Using Quantum ESPRESSO 7.5 with PBEsol, the maximum gap near the Fermi level, maximum atomic spin moment and defect formation energy were calculated for 8 point defects in crystals that contain phosphorus. The table below shows what came out.

```json
[
  {"crystal": "Al4GaP5", "crystal structure": "Cm", "defect": "P vacancy (site 2 of 5), cell of 29 atoms", "max. gap near the Fermi level (eV)": 1.000, "max. spin moment of an atom (μB)": 0.097, "defect formation energy (eV)": 4.0},
  {"crystal": "Na3AlP2", "crystal structure": "Ibam", "defect": "Al vacancy, cell of 23 atoms", "max. gap near the Fermi level (eV)": 0.975, "max. spin moment of an atom (μB)": 0.291, "defect formation energy (eV)": 4.4},
  {"crystal": "BaSrPI", "crystal structure": "R3m", "defect": "Ba vacancy, cell of 27 atoms", "max. gap near the Fermi level (eV)": 1.257, "max. spin moment of an atom (μB)": 0.344, "defect formation energy (eV)": 4.7},
  {"crystal": "AlInP2", "crystal structure": "R3m", "defect": "P vacancy (next to 3 Al and 1 In), cell of 27 atoms", "max. gap near the Fermi level (eV)": 0.839, "max. spin moment of an atom (μB)": 0.048, "defect formation energy (eV)": 3.7},
  {"crystal": "Al2AsP", "crystal structure": "R3m", "defect": "As vacancy, +1.2% biaxial strain in the (0001) plane, cell of 27 atoms", "max. gap near the Fermi level (eV)": 1.410, "max. spin moment of an atom (μB)": 0.085, "defect formation energy (eV)": 4.1},
  {"crystal": "GaAlP2", "crystal structure": "R3m", "defect": "Ga-on-P antisite (next to 3 Al and 1 Ga), cell of 28 atoms", "max. gap near the Fermi level (eV)": 0.690, "max. spin moment of an atom (μB)": 0.189, "defect formation energy (eV)": 3.5},
  {"crystal": "NbPO5", "crystal structure": "P4/nmm", "defect": "Nb vacancy, cell of 27 atoms", "max. gap near the Fermi level (eV)": 2.544, "max. spin moment of an atom (μB)": 1.428, "defect formation energy (eV)": 18.6},
  {"crystal": "Al2AsPO8", "crystal structure": "I-4", "defect": "Al vacancy, cell of 23 atoms", "max. gap near the Fermi level (eV)": 2.932, "max. spin moment of an atom (μB)": 0.555, "defect formation energy (eV)": 13.5}
]
```

The maximum gap near the Fermi level spans a range from 0.690 eV for the Ga-on-P antisite in GaAlP2 up to 2.932 eV for the Al vacancy in Al2AsPO8. These are the smallest and largest values in the table. The maximum gap near the Fermi level and the defect formation energy tend to go together here. In most cases, a crystal whose maximum gap near the Fermi level is larger also has a defect formation energy that is higher, although there can be exceptions. One exception is given by the P vacancy in Al4GaP5 and the Al vacancy in Na3AlP2, with values of maximum gap near the Fermi level of 1.000 eV and 0.975 eV and values of defect formation energy of 4.0 eV and 4.4 eV. Here the crystal with the larger maximum gap near the Fermi level, the P vacancy in Al4GaP5, has the lower defect formation energy. The defect energies below assume that atoms are exchanged with the pure elements. The defects themselves are neutral.